# Calculated elastic constant C12, elastic constant C11, density and elastic constant C44, crystals that contain indium

This entry records the elastic constant C12, elastic constant C11, density and elastic constant C44 of 16 crystals that contain indium. The values came from PET-OMAD-S calculations run in UPET 0.3.1.

\begin{tabular}{lrrrr}
\hline
crystal & C12 (GPa) & C11 (GPa) & density (g/cm³) & C44 (GPa) \\
\hline
V4InC3 (P6\_3/mmc) & 109.00 & 368.8 & 6.8 & 124.69 \\
GaInN2 (P4/nmm) & 54.30 & 363.1 & 7.9 & 74.45 \\
Sc6AlInN8 (P-42m) & 123.55 & 186.2 & 3.9 & 66.67 \\
Y6InPbC2 (P4/mmm) & 28.52 & 177.2 & 6.4 & 61.26 \\
YInAu2 (Heusler) & 89.71 & 120.5 & 12.2 & 35.89 \\
ZnInPS (R3m) & 45.30 & 113.1 & 4.5 & 25.84 \\
LiIn2Pt (Heusler) & 88.54 & 105.6 & 10.4 & 57.12 \\
Ga2In5SbAs6 (R3m) & 34.37 & 87.3 & 5.5 & 22.59 \\
MgInAg2 (Heusler) & 74.56 & 77.5 & 8.0 & 46.70 \\
GaInSb2 (R-3m) & 35.87 & 77.3 & 7.0 & 32.75 \\
Ga2InBiSb2 (P3m1) & 29.14 & 74.3 & 6.2 & 18.64 \\
Li2InAu (F-43m) & 56.46 & 69.5 & 8.1 & 40.10 \\
SrMg2InGe (I4mm) & 25.50 & 65.6 & 4.3 & 32.93 \\
Ta3In5 (Im-3m) & 152.35 & 63.1 & 11.8 & 63.75 \\
AlIn4As3N2 (R3m) & 98.71 & 49.3 & 5.7 & 19.99 \\
In3Sb (Fm-3m) & 48.22 & 33.5 & 7.4 & 15.49 \\
\hline
\end{tabular}

Of the crystals in the table, V4InC3 had the highest elastic constant C44 (124.69 GPa) and In3Sb the lowest elastic constant C44 (15.49 GPa). A higher elastic constant C44 tended to go with a higher elastic constant C11 in this table. One case ran the other way: Ta3In5, with the higher elastic constant C44 (63.75 GPa against 25.84 GPa for ZnInPS), had an elastic constant C11 of 63.1 GPa, lower than the 113.1 GPa of ZnInPS. Averaged over the 4 crystals that contain antimony, the elastic constant C44 was 22.37 GPa, against 54.12 GPa for the rest. Calculations like these do not tell whether a crystal can be made. Some of the crystals listed exist only on paper.